Calculated values of the minimum direct gap, lattice parameter a and density are reported for 16 crystals of space group R-3. The unnamed code was used throughout, with r2SCAN+D3(BJ) as the method. No calculation is involved in the mean atomic mass, which is fixed by the formula of each compound.

```
crystal    minimum direct gap (eV)  a (Å)  mean atomic mass (u)  density (g/cm³)
GeSbTe3                      0.388  7.266                 115.4            5.860
SiSbTe3                      0.747  7.199                 106.5            5.465
Zr2HfSe6                     1.372  6.536                  92.8            6.060
AgBiP2Se6                    1.700  6.662                  85.3            5.530
MgPSe3                       2.468  6.380                  58.4            4.094
GaInS3                       1.334  6.334                  56.1            4.683
MgHfO3                       5.644  5.289                  50.2            7.338
La2MgGeO6                    5.003  5.501                  47.1            6.736
GaInO3                       2.663  5.215                  46.5            6.994
Cu2GeCl6                     0.651  6.178                  45.8            3.610
MgSnO3                       3.793  5.250                  38.2            5.679
ZnGeO3                       3.436  4.954                  37.2            6.323
KNbO3                        4.516  5.443                  36.0            3.991
NaNbO3                       4.595  5.326                  32.8            4.323
LiNbO3                       4.421  5.189                  29.6            4.488
Al3GaO6                      5.895  4.859                  24.7            4.466
```

A tendency for the lattice parameter a to be smaller in crystals whose minimum direct gap is larger can be seen in the table. This tendency does not hold for La2MgGeO6 and GaInO3. Although La2MgGeO6 has the larger minimum direct gap of the two (5.003 eV against 2.663 eV), its lattice parameter a, 5.501 Å, is larger than that of GaInO3, 5.215 Å. Averaged over the 9 crystals that contain oxygen, the minimum direct gap is 4.441 eV. For the rest of the table, the average is 1.237 eV. Of all entries, Al3GaO6 shows the largest minimum direct gap (5.895 eV) and GeSbTe3 the smallest (0.388 eV).